**Computed band gaps across crystals that contain yttrium**

Listed below are the band gaps of 7 crystals that contain yttrium. The numbers come from calculations with PBE as the method and Quantum ESPRESSO 7.5 as the code. Before these calculations, the crystal structures had been relaxed with r2SCAN. The mean atomic mass in the table is not a calculated result but follows directly from the formula.

```
crystal,structure,mean atomic mass (u),band gap (eV)
YOF,R-3m,41.30,5.03
YAlO3,Imma,32.78,4.39
Y2O3,Ia-3,45.16,4.19
YAlO3,P6_3/mmc,32.78,3.74
Cs2Y2S3O,Pm,69.48,1.99
YNbCS,R3m,56.47,0.00
YTaGe2,Pmc2_1,103.78,0.00
```

As a rule, where the mean atomic mass is higher, the band gap is smaller. YOF and YAlO3 (P6_3/mmc) go against this tendency: YOF has the higher mean atomic mass (41.30 u against 32.78 u), yet its band gap is larger, 5.03 eV against 3.74 eV.